Here are the mean nearest-neighbour distances of 20 crystals that contain tungsten, as obtained from rev-vdW-DF2 calculations with CP2K 2026.2. Unlike the other columns, the mean atomic mass comes from the formula, not from the calculations.

```
crystal,mean nearest-neighbour distance (Å),mean atomic mass (u)
WMoTe4 (C2/m),2.759,131.7
Hf3WSe8 (Pmm2),2.644,112.6
ZrWSe4 (P3m1),2.635,98.5
WTeSe (P-3m1),2.630,130.1
WTeS (P-6m2),2.595,114.5
NbWSe4 (P-6m2),2.587,98.8
Nb2WMoSe8 (Pmm2),2.582,91.4
WAs (I4_1md),2.572,129.4
Hf2VWSi4 (Pmmm),2.562,88.0
WMoSe2S2 (P-6m2),2.485,83.6
W4TeSe3S4 (Pm),2.475,102.3
Nb3WSeS7 (P3m1),2.474,63.8
Ta2WMoS8 (P3m1),2.442,74.8
PdWSeS3 (P3m1),2.440,77.6
WSe3 (P4/nmm),2.363,105.2
WS3 (ReO3 type),2.333,70.0
Na2TlWF6 (Fm-3m),2.320,54.8
Ti3VW2N6 (Amm2),2.106,53.9
WMoO5 (I4mm),1.867,51.4
WSiO5 (Pm),1.738,41.7
```

The extremes of the mean nearest-neighbour distance are WMoTe4 at 2.759 Å and WSiO5 at 1.738 Å. There is a tendency for the mean atomic mass to be higher where the mean nearest-neighbour distance is larger. The trend breaks for ZrWSe4 and WAs. Although ZrWSe4 has the larger mean nearest-neighbour distance of the two (2.635 Å and 2.572 Å), its mean atomic mass is lower, at 98.5 u against 129.4 u. Nb2WMoSe8 and WAs have nearly the same mean nearest-neighbour distance (2.582 Å and 2.572 Å), but clearly different mean atomic masses: 91.4 u and 129.4 u.